**Table of work function and density of states near the Fermi level, sheets that contain sulfur**

Calculation setup: PBE, code Quantum ESPRESSO. The table gives work function and density of states near the Fermi level for 6 sheets that contain sulfur. Structures were not relaxed at this level but taken from a PBE+D3(BJ) relaxation.

```
crystal          form  work function (eV)  DOS within 0.2 eV of the Fermi level (states/eV per atom)
TaS2         3 layers               5.110                                                        0.5
VS2          2 layers               5.509                                                        0.7
ZrMo2S6      2 layers               5.999                                                        0.6
TaMoS4       2 layers               5.956                                                        0.4
ReWS4    single layer               4.373                                                        0.5
NbWS4        2 layers               5.912                                                        0.5
```

The density of states near the Fermi level of VS2 is the highest in the set (0.7 states/eV per atom), and that of TaMoS4 is the lowest (0.4 states/eV per atom). In this set, work function does not follow density of states near the Fermi level in any clear way.